## Calculated values of electron affinity, band gap and ionisation energy for films that contain silicon

Calculated electron affinity, band gap and ionisation energy of 9 films that contain silicon are collected in the table. All values were obtained with PBE in SIESTA 5.4.2. The geometries entering these calculations had been relaxed with PBEsol.

```
crystal          crystal structure             film  electron affinity (eV)  band gap (eV)  ionisation energy (eV)
SiO2(0001)                  P3_221            5.5 Å                     4.7            3.6                    8.29
SiGeO4(110)                 I4_1md            4.3 Å                     5.5            3.1                    8.60
ZnSiN2(100)                 Pna2_1            7.9 Å                     3.3            2.2                    5.51
Si2Ge3Sn(11-20)               P3m1  4.1 Å, H-capped                     2.8            2.1                    4.91
SiGe(110)              zinc blende  7.8 Å, H-capped                     3.2            1.3                    4.55
Si2P2S(010)                 Cmc2_1           12.5 Å                     4.2            1.2                    5.49
Si3Ge2C(100)                 I-4m2  3.7 Å, H-capped                     3.2            1.1                    4.38
Si2GeC(010)                     Cm            3.5 Å                     3.9            0.9                    4.82
ZrSiC2(10-10)               P6_3mc            8.6 Å                     2.5            0.3                    2.80
```

SiO2(0001) has the largest band gap in the table, and ZrSiC2(10-10) has the smallest band gap. The band gap mostly increases together with the ionisation energy. Compared with SiO2(0001), SiGeO4(110) has a higher ionisation energy (8.60 eV against 8.29 eV) but a smaller band gap (3.1 eV against 3.6 eV), contrary to the trend. For the 3 crystals that contain carbon, the mean band gap is 0.8 eV. The remaining crystals average 2.2 eV.